This table covers 17 films that contain carbon. For each of them it gives the mean nearest-neighbour distance and work function. The values come from PBEsol calculations run in the unnamed code.

<table>
<tr><th>crystal</th><th>crystal structure</th><th>film</th><th>mean nearest-neighbour distance (Å)</th><th>work function (eV)</th></tr>
<tr><td>WMo3C4(100)</td><td>Imm2</td><td>4.3 Å</td><td>2.065</td><td>4.37</td></tr>
<tr><td>NbVC2(11-20)</td><td>P-6m2</td><td>7.3 Å</td><td>2.020</td><td>3.67</td></tr>
<tr><td>TiV2C2(11-20)</td><td>R-3m</td><td>5.9 Å</td><td>1.948</td><td>3.67</td></tr>
<tr><td>NbW2CN2(100)</td><td>C2</td><td>9.1 Å</td><td>2.105</td><td>3.68</td></tr>
<tr><td>Hf6Al2CN(110)</td><td>C2/m</td><td>12.7 Å</td><td>2.319</td><td>3.41</td></tr>
<tr><td>Ti2Nb3Si5C10(11-20)</td><td>–</td><td>8 Å, Ti at the surface</td><td>1.897</td><td>3.88</td></tr>
<tr><td>Ti3MoSi2C6(100)</td><td>C2</td><td>4.8 Å</td><td>1.864</td><td>4.28</td></tr>
<tr><td>Ta2AlC(10-10)</td><td>P6_3/mmc</td><td>8.0 Å</td><td>2.275</td><td>4.28</td></tr>
<tr><td>Nb2V2CN3(100)</td><td>Imm2</td><td>5.7 Å</td><td>1.999</td><td>4.07</td></tr>
<tr><td>Ti2CN(010)</td><td>C2/m</td><td>4.5 Å</td><td>2.064</td><td>3.80</td></tr>
<tr><td>GeSn2C(10-10)</td><td>P6_3mc</td><td>10.1 Å</td><td>2.308</td><td>4.55</td></tr>
<tr><td>TiWC2(11-20)</td><td>P-6m2</td><td>3.6 Å</td><td>2.025</td><td>4.28</td></tr>
<tr><td>TaSiC2(11-20)</td><td>R3m</td><td>9.6 Å</td><td>1.905</td><td>4.08</td></tr>
<tr><td>TaWC(11-20)</td><td>P3m1</td><td>6.1 Å</td><td>2.084</td><td>4.07</td></tr>
<tr><td>TaNbC(11-20)</td><td>P3m1</td><td>9.3 Å</td><td>2.122</td><td>3.56</td></tr>
<tr><td>Y2CO(10-10)</td><td>R-3m</td><td>4.0 Å</td><td>2.168</td><td>3.19</td></tr>
<tr><td>Zr2SiC(010)</td><td>Pmc2_1</td><td>15.1 Å</td><td>2.335</td><td>3.94</td></tr>
</table>

No clear tendency links the work function to the mean nearest-neighbour distance here. Sorted by mean nearest-neighbour distance, the table starts with Ti3MoSi2C6(100) at 1.864 Å. It ends with Zr2SiC(010) at 2.335 Å.